Below are calculated values of lattice parameter a and band gap for 15 crystals of space group Fm-3m that contain oxygen. All calculations used r2SCAN in VASP 6.6.1.

| crystal | a (Å) | band gap (eV) |
|---|---|---|
| Ba2NbSnO6 | 8.42 | 0.0 |
| Ba2TaSnO6 | 8.44 | 0.0 |
| KBaV2O6 | 7.72 | 0.0 |
| KZr2AlO6 | 8.25 | 0.0 |
| RbLaV2O6 | 7.71 | 0.0 |
| Ba2HfNbO6 | 8.26 | 0.0 |
| KNb2BiO6 | 8.06 | 0.0 |
| La2ScTiO6 | 7.99 | 0.0 |
| Sr2NbPbO6 | 8.44 | 0.0 |
| RbKW2O6 | 7.91 | 0.0 |
| La2TiVO6 | 7.86 | 0.0 |
| K2TaBiO6 | 8.16 | 1.0 |
| Sr3WO6 | 8.52 | 3.2 |
| K2WSnO6 | 7.98 | 3.3 |
| Sr2MgTeO6 | 7.92 | 3.4 |

Sr3WO6 has the largest lattice parameter a in the table, 8.52 Å, and RbLaV2O6 the smallest, 7.71 Å. In this table, the band gap and the lattice parameter a show no clear relation. For the 3 crystals that contain vanadium, the mean lattice parameter a is 7.76 Å, compared with 8.20 Å for the others.